**Density of states near the Fermi level, volume per atom, Fermi velocity and density of crystals of space group P4/mmm**

The table holds calculated density of states near the Fermi level, volume per atom, Fermi velocity and density for 9 crystals of space group P4/mmm. The method was r2SCAN-L, and the program was VASP.

```json
[
  {"crystal": "PtRu", "DOS within 0.2 eV of the Fermi level (states/eV per atom)": 1.465, "volume per atom (Å³)": 14.7, "mean Fermi velocity (×10⁵ m/s)": 4.47, "density (g/cm³)": 16.755},
  {"crystal": "NiPt", "DOS within 0.2 eV of the Fermi level (states/eV per atom)": 1.177, "volume per atom (Å³)": 13.4, "mean Fermi velocity (×10⁵ m/s)": 3.65, "density (g/cm³)": 15.771},
  {"crystal": "FeNiPt2", "DOS within 0.2 eV of the Fermi level (states/eV per atom)": 0.788, "volume per atom (Å³)": 13.7, "mean Fermi velocity (×10⁵ m/s)": 3.48, "density (g/cm³)": 15.265},
  {"crystal": "Ti2NiW", "DOS within 0.2 eV of the Fermi level (states/eV per atom)": 0.919, "volume per atom (Å³)": 14.8, "mean Fermi velocity (×10⁵ m/s)": 3.32, "density (g/cm³)": 9.465},
  {"crystal": "Ti2InW", "DOS within 0.2 eV of the Fermi level (states/eV per atom)": 0.635, "volume per atom (Å³)": 17.5, "mean Fermi velocity (×10⁵ m/s)": 3.37, "density (g/cm³)": 9.339},
  {"crystal": "Ti2CuW", "DOS within 0.2 eV of the Fermi level (states/eV per atom)": 1.012, "volume per atom (Å³)": 15.3, "mean Fermi velocity (×10⁵ m/s)": 3.20, "density (g/cm³)": 9.296},
  {"crystal": "SrAgO2", "DOS within 0.2 eV of the Fermi level (states/eV per atom)": 0.163, "volume per atom (Å³)": 15.0, "mean Fermi velocity (×10⁵ m/s)": 7.91, "density (g/cm³)": 6.305},
  {"crystal": "CaNiO2", "DOS within 0.2 eV of the Fermi level (states/eV per atom)": 0.523, "volume per atom (Å³)": 11.4, "mean Fermi velocity (×10⁵ m/s)": 2.22, "density (g/cm³)": 4.780},
  {"crystal": "CaCrO2", "DOS within 0.2 eV of the Fermi level (states/eV per atom)": 0.521, "volume per atom (Å³)": 12.0, "mean Fermi velocity (×10⁵ m/s)": 2.51, "density (g/cm³)": 4.295}
]
```

As a rule, the density of states near the Fermi level is higher in the crystals whose density is higher. The rule is not strict. Compare FeNiPt2 and Ti2CuW. The density is higher for FeNiPt2, 15.265 g/cm³ against 9.296 g/cm³. Still, the density of states near the Fermi level of FeNiPt2 is lower, 0.788 states/eV per atom against 1.012 states/eV per atom. The density of states near the Fermi level ranges from 0.163 states/eV per atom for SrAgO2 to 1.465 states/eV per atom for PtRu.